### Computed lattice parameter a and maximum atomic spin moment for a set of crystals of space group Pm-3m

For 8 crystals of space group Pm-3m, the lattice parameter a and maximum atomic spin moment were calculated with PBE+U using VASP. The results are given in the table below. The mean atomic mass in the table was obtained from the chemical formula and was not a result of the calculations.

| crystal | a (Å) | max. spin moment of an atom (μB) | mean atomic mass (u) |
|---|---|---|---|
| GdPtSn3 | 7.11 | 6.96 | 141.69 |
| GdAl3Ru | 6.47 | 6.93 | 67.85 |
| GdGa3Ru | 6.47 | 6.92 | 93.50 |
| GdGa3Os | 6.48 | 6.91 | 111.33 |
| GdRuSi3 | 6.28 | 6.89 | 68.52 |
| Ba8EuB6N12 | 8.00 | 6.71 | 54.95 |
| EuGa3Ni | 6.52 | 6.69 | 83.96 |
| EuGa3Os | 6.57 | 6.66 | 110.27 |

A comparison of the mean atomic mass with the maximum atomic spin moment revealed no systematic connection for these crystals.